Calculations with PBEsol in VASP yielded the mean nearest-neighbour distance and density of 13 crystals of space group I4/mcm, which are listed below. The mean atomic mass listed in the table follows from the composition and requires no calculation.

| crystal | mean nearest-neighbour distance (Å) | density (g/cm³) | mean atomic mass (u) |
|---|---|---|---|
| Hf2Ir | 2.76 | 15.764 | 183.07 |
| MnGe2 | 2.51 | 7.860 | 66.73 |
| Mn2C | 2.07 | 8.141 | 40.63 |
| Ga2Pd | 2.63 | 8.458 | 81.96 |
| GaTlTe2 | 2.84 | 7.457 | 132.33 |
| Ti2Ir | 2.62 | 9.682 | 95.98 |
| Al2Ni | 2.46 | 4.577 | 37.55 |
| KHCl2 | 1.98 | 1.996 | 27.75 |
| PdSi2 | 2.45 | 6.134 | 54.20 |
| Nb5Ge3 | 2.64 | 8.692 | 85.30 |
| AlInSe2 | 2.77 | 5.222 | 74.94 |
| Zr2Ir | 2.79 | 10.531 | 124.89 |
| Mo5Ge3 | 2.55 | 9.770 | 87.20 |

The mean nearest-neighbour distance ranges from 1.98 Å for KHCl2 to 2.84 Å for GaTlTe2. The data suggest that the mean nearest-neighbour distance is generally larger in crystals whose mean atomic mass is higher. One departure from the trend involves Ti2Ir and AlInSe2: Ti2Ir has the higher mean atomic mass of the two (95.98 u versus 74.94 u) but the smaller mean nearest-neighbour distance (2.62 Å versus 2.77 Å).